Here we compare surface energy and mean nearest-neighbour distance for 8 films with (100) faces that contain germanium. The values come from calculations with MACE-MPA-0, run in MACE.

| crystal | crystal structure | film | surface energy (J/m²) | mean nearest-neighbour distance (Å) |
|---|---|---|---|---|
| CaYAgGe(100) | C2/m | 11.0 Å | 0.6 | 2.89 |
| TaWGe4(100) | Cmmm | 9.4 Å | 1.3 | 2.68 |
| NbMnGe4(100) | C2/m | 16.8 Å | 0.8 | 2.65 |
| TiGe2(100) | Fddd | 3.7 Å | 1.4 | 2.59 |
| TiTaSi3Ge(100) | C2 | 4.2 Å | 1.5 | 2.57 |
| Ti2Si3Ge(100) | C2 | 6.4 Å | 1.7 | 2.56 |
| DyFe2Ge2(100) | I4/mmm | 4.0 Å | 1.4 | 2.55 |
| TiVSi3Ge(100) | C2 | 6.2 Å | 1.6 | 2.51 |

In most cases, the mean nearest-neighbour distance is smaller when the surface energy is higher. This is a tendency, not a law. Take TiTaSi3Ge(100) and DyFe2Ge2(100). TiTaSi3Ge(100) has the higher surface energy, 1.5 J/m² against 1.4 J/m². But its mean nearest-neighbour distance is larger, 2.57 Å against 2.55 Å. At the top of the range is CaYAgGe(100), with the largest mean nearest-neighbour distance: 2.89 Å. At the bottom is TiVSi3Ge(100), with 2.51 Å.